We run Quantum ESPRESSO with PBE+D3 on 9 crystals of two elements and report their calculated band gaps in the table. The crystal structures stem from an earlier PBE relaxation. We derive the mean atomic mass from the formula, not from the calculations.

| crystal | band gap (eV) | mean atomic mass (u) |
|---|---|---|
| Al2O3 (R3m) | 4.06 | 20.4 |
| SiS2 (I-42d) | 3.25 | 30.7 |
| GaN (wurtzite) | 1.75 | 41.9 |
| BAs (zinc blende) | 1.21 | 42.9 |
| K2Se (antifluorite) | 2.09 | 52.4 |
| K3Sb (P6_3/mmc) | 0.39 | 59.8 |
| LaSi2 (I4_1/amd) | 0.00 | 65.0 |
| AlAg (WC type) | 0.00 | 67.4 |
| CdS (zinc blende) | 1.01 | 72.2 |

Crystals with a higher mean atomic mass mostly have a smaller band gap. One exception involves CdS and LaSi2. The mean atomic mass of CdS is higher (72.2 u against 65.0 u), but its band gap is larger (1.01 eV against 0.00 eV).